### Films with (110) faces: maximum atomic spin moment and density of states near the Fermi level

This screening covers 11 films with (110) faces. For each crystal, the maximum atomic spin moment and density of states near the Fermi level were computed at the LDA level using FLEUR. The geometries used here come from an earlier relaxation with PBE.

```
crystal	crystal structure	film	max. spin moment of an atom (μB)	DOS within 0.2 eV of the Fermi level (states/eV per atom)
TiCo(110)	–	8 Å, Ti at the surface	0.00	0.92
TiAlCo2(110)	–	8 Å, Al at the surface	0.00	0.94
Al2CoNi(110)	P4/mmm	8.2 Å	0.00	0.52
Ni(110)	fcc	9.9 Å	0.76	1.91
Ni2PdPt(110)	Pmmm	4.3 Å	0.80	2.01
BeCo(110)	CsCl type	11.0 Å	0.83	1.07
FeNi(110)	P4/mmm	7.1 Å	2.86	1.16
Fe2CoPd(110)	P4/mmm	5.8 Å	2.91	0.77
MnAl2Ni(110)	P4/mmm	4.0 Å	2.95	0.83
MnFeNi2(110)	P4/mmm	7.4 Å	3.77	1.05
MnO(110)	rock salt	9.4 Å	4.03	0.68
```

The data give no sign of a systematic connection between density of states near the Fermi level and maximum atomic spin moment. Splitting the table helps here. The 3 crystals that contain manganese average 3.58 μB in maximum atomic spin moment, and the rest average 1.02 μB.